# Calculated maximum shift of a host atom, defect formation energy and outward shift of the neighbours of point defects in crystals that contain silicon

The maximum shift of a host atom, defect formation energy and outward shift of the neighbours in this table belong to 13 point defects in crystals that contain silicon and result from calculations with PET-OMat-S in UPET 0.3.1.

```
crystal   crystal structure                                                defect  max. shift of a host atom (Å)  defect formation energy (eV)  mean outward shift of neighbours (Å)
MgSiO3                  R3c                          Mg vacancy, cell of 39 atoms                          0.129                          7.76                                   0.1
TiSiC2                 P3m1      C-on-Si antisite (site 2 of 4), cell of 48 atoms                          0.284                          4.17                                  −0.3
GeSiC2                  R3m                    C-on-Si antisite, cell of 28 atoms                          0.230                          3.73                                  −0.2
SiC                    P3m1             C vacancy (site 1 of 5), cell of 39 atoms                          0.061                          3.05                                   0.1
SiGe4                 I-4m2            Ge vacancy (site 2 of 5), cell of 49 atoms                          0.483                          2.88                                  −0.4
Si9Ge5                  R3m            Si vacancy (site 5 of 9), cell of 41 atoms                          0.261                          2.66                                  −0.2
Si3Ge2Sn               P3m1  Si vacancy (next to 1 Si and 3 Sn), cell of 23 atoms                          0.792                          1.40                                  −0.3
Si4Ge3C                  Cm            Si vacancy (site 1 of 4), cell of 31 atoms                          1.811                          1.36                                  −0.2
TiPd5Si              P4/mmm    Ti-on-Pd antisite (12-fold site), cell of 28 atoms                          0.052                          1.14                                   0.0
Si4GeSn3                R3m     Sn-on-Si antisite (site 4 of 4), cell of 32 atoms                          0.202                          0.20                                   0.1
HfSiC2                  R3m                   Si-on-Hf antisite, cell of 28 atoms                          0.225                          0.06                                  −0.2
TiNbSi4                F222                   Ti-on-Nb antisite, cell of 36 atoms                          0.045                          0.02                                   0.0
Si7Ge5                 P3m1     Ge-on-Si antisite (site 4 of 7), cell of 48 atoms                          0.046                         −0.05                                   0.0
```

Sort the table by maximum shift of a host atom, and the outward shift of the neighbours mostly decreases along it. Compare the Mg vacancy in MgSiO3 and the Ti-on-Nb antisite in TiNbSi4: the maximum shift of a host atom is 0.129 Å for the Mg vacancy in MgSiO3 and 0.045 Å for the Ti-on-Nb antisite in TiNbSi4, while the outward shift of the neighbours is 0.1 Å and 0.0 Å. So the Mg vacancy in MgSiO3 has the larger maximum shift of a host atom but a larger outward shift of the neighbours. Compare the Si vacancy in Si4Ge3C and the C-on-Si antisite in TiSiC2 as well. Of the two, the Si vacancy in Si4Ge3C shows the larger maximum shift of a host atom, 1.811 Å against 0.284 Å, and still its outward shift of the neighbours of −0.2 Å is larger than the −0.3 Å of the C-on-Si antisite in TiSiC2. The maximum shift of a host atom is largest for the Si vacancy in Si4Ge3C, at 1.811 Å, and smallest for the Ti-on-Nb antisite in TiNbSi4, at 0.045 Å. Each defect carries no charge. Atoms that enter or leave the crystal come from or go to the pure elements.